**Crystals of three elements: volume per atom and maximum atomic spin moment**

The values in the following table are the volume per atom and maximum atomic spin moment of 9 crystals of three elements. I obtained them from PBEsol calculations carried out in VASP 6.6.1.

| crystal | structure | volume per atom (Å³) | max. spin moment of an atom (μB) |
|---|---|---|---|
| BaGdSi4 | Immm | 21.8 | 6.7 |
| EuAg4Au | Cmmm | 20.3 | 6.6 |
| CaMn2Se4 | spinel | 24.1 | 3.8 |
| FePdPt2 | P4/mmm | 14.2 | 3.2 |
| InFeCo2 | P4/mmm | 12.8 | 2.8 |
| Ga2Fe4Co | R-3m | 11.4 | 2.2 |
| Ti3CrN4 | P4/mmm | 9.1 | 2.1 |
| ZrVO4 | P-4m2 | 10.1 | 1.0 |
| Zn2Re2O7 | Fd-3m | 11.6 | 0.6 |

The volume per atom ranges from 9.1 Å³ for Ti3CrN4 to 24.1 Å³ for CaMn2Se4. I see a general tendency for the volume per atom to be larger in crystals whose maximum atomic spin moment is larger. The volume per atom of Ti3CrN4 is smaller than that of Zn2Re2O7 (9.1 Å³ against 11.6 Å³), even though Ti3CrN4 has the larger maximum atomic spin moment (2.1 μB against 0.6 μB).